# A survey of electron affinity, minimum direct gap and ionisation energy in films that contain bromine

For 6 films that contain bromine we collect here the electron affinity, minimum direct gap and ionisation energy, obtained from calculations with PBE+D3(BJ) in GPAW. The geometries used here come from an earlier relaxation with PBEsol.

| crystal | crystal structure | film | electron affinity (eV) | minimum direct gap (eV) | ionisation energy (eV) |
|---|---|---|---|---|---|
| K2BrCl(11-20) | R-3m | 4.5 Å | 1.6 | 4.3 | 5.9 |
| Ca2BrCl3(11-20) | P-6m2 | 7.1 Å | 2.0 | 4.2 | 6.1 |
| CaBr2(001) | Pnnm | 8.6 Å | 2.3 | 4.5 | 6.7 |
| Mg3H2Br2Cl2(100) | – | 7 Å, Br at the surface | 3.2 | 4.3 | 7.3 |
| Cu2BrCl(010) | Pmc2_1 | 19.8 Å | 4.1 | 0.9 | 5.0 |
| Cd2AsBr(11-20) | P3m1 | 8.3 Å | 4.5 | 0.5 | 4.9 |

Of the crystals in the table, Mg3H2Br2Cl2(100) has the highest ionisation energy, at 7.3 eV, and Cd2AsBr(11-20) the lowest, at 4.9 eV. There is a general tendency for the minimum direct gap to be larger where the ionisation energy is higher. Compare Ca2BrCl3(11-20) with K2BrCl(11-20). Although Ca2BrCl3(11-20) has the higher ionisation energy (6.1 eV versus 5.9 eV), its minimum direct gap of 4.2 eV is smaller than that of K2BrCl(11-20), which is 4.3 eV.